# Values of transverse speed of sound and volume per atom across crystals of two elements

For 10 crystals of two elements, the transverse speed of sound and volume per atom were calculated with PBEsol using the unnamed code and are given below. The mean atomic mass is not a calculated result but follows from the chemical formula.

| crystal | structure | transverse speed of sound (km/s) | volume per atom (Å³) | mean atomic mass (u) |
|---|---|---|---|---|
| SnC7 | P-43m | 6.22 | 8.0 | 25 |
| TiSi2 | Fddd | 5.37 | 13.8 | 35 |
| CeO2 | fluorite | 3.32 | 13.1 | 57 |
| WMo3 | Fm-3m | 3.21 | 15.4 | 118 |
| WMo | P4/mmm | 3.02 | 15.5 | 140 |
| PdRu | P-3m1 | 2.77 | 14.0 | 104 |
| InAs | zinc blende | 2.18 | 28.2 | 95 |
| Pd2Pt7 | P-31m | 1.89 | 14.9 | 175 |
| Hf2Ta3 | C2/m | 1.63 | 19.0 | 180 |
| AuSn | NiAs type | 1.42 | 22.6 | 158 |

Crystals with a higher mean atomic mass tend to have a lower transverse speed of sound. WMo3 departs from this trend: its mean atomic mass of 118 u exceeds the 95 u of InAs, yet its transverse speed of sound of 3.21 km/s is higher than the 2.18 km/s of InAs. SnC7 has the highest transverse speed of sound in the table at 6.22 km/s, while AuSn has the lowest at 1.42 km/s.